Here are 9 films with (001) faces, each with its ionisation energy, electron affinity and minimum direct gap as calculated by PBE+D3. The calculations were run in VASP. The crystal structures used here had been relaxed beforehand with a different method, PBEsol.

```
crystal        crystal structure                     film  ionisation energy (eV)  electron affinity (eV)  minimum direct gap (eV)
K4NaCl5(001)                I4/m                   12.3 Å                     6.2                   1.235                     5.01
Sr2Cd3O5(001)                  –  12 Å, Sr at the surface                     3.0                   2.269                     0.82
Ba2PbO4(001)              I4/mmm                   13.3 Å                     4.0                   2.403                     1.70
TeO2(001)               P4_32_12                    7.4 Å                     6.2                   2.705                     3.47
SiGe7(001)                  C2/m          8.0 Å, H-capped                     4.5                   3.364                     1.18
Al2O3(001)                  C2/m                   21.9 Å                     6.6                   3.721                     2.85
Mg2Cd3O5(001)                  –  12 Å, Mg at the surface                     4.9                   4.321                     1.42
SiO2(001)               P4_12_12                    5.3 Å                     7.8                   4.395                     3.39
SnS2(001)                  Fd-3m                    7.8 Å                     6.0                   4.887                     1.08
```

Of all the crystals in the table, K4NaCl5(001) has the largest minimum direct gap, at 5.01 eV, and Sr2Cd3O5(001) has the smallest, at 0.82 eV. There is a general tendency in the table for a larger minimum direct gap to go along with a higher ionisation energy. Compare Ba2PbO4(001) and SnS2(001): the minimum direct gap is larger for Ba2PbO4(001) (1.70 eV, against 1.08 eV), while the ionisation energy is lower (4.0 eV, against 6.0 eV).